For each of the 8 crystals of space group R-3m below, the volume per atom and effective electron mass were calculated with PBEsol, using VASP.

| crystal | volume per atom (Å³) | electron mass (mₑ) |
|---|---|---|
| Pb5Te2Se3 | 30.30 | 0.1 |
| Y4InN5 | 13.93 | 0.3 |
| YAlN2 | 11.28 | 0.3 |
| Ca3Ta2O8 | 14.37 | 0.4 |
| Li5BrCl4 | 16.92 | 0.4 |
| Hf3Sn3N8 | 13.13 | 0.5 |
| Cs2LiInCl6 | 27.36 | 0.7 |
| KIF2 | 23.30 | 2.1 |

Pb5Te2Se3 has the largest volume per atom in the table, at 30.30 Å³, while YAlN2 has the smallest, at 11.28 Å³. The volume per atom and the effective electron mass do not appear to be related in any consistent way here. Among the 3 crystals that contain nitrogen, the volume per atom averages 12.78 Å³. Among the remaining crystals it averages 22.45 Å³.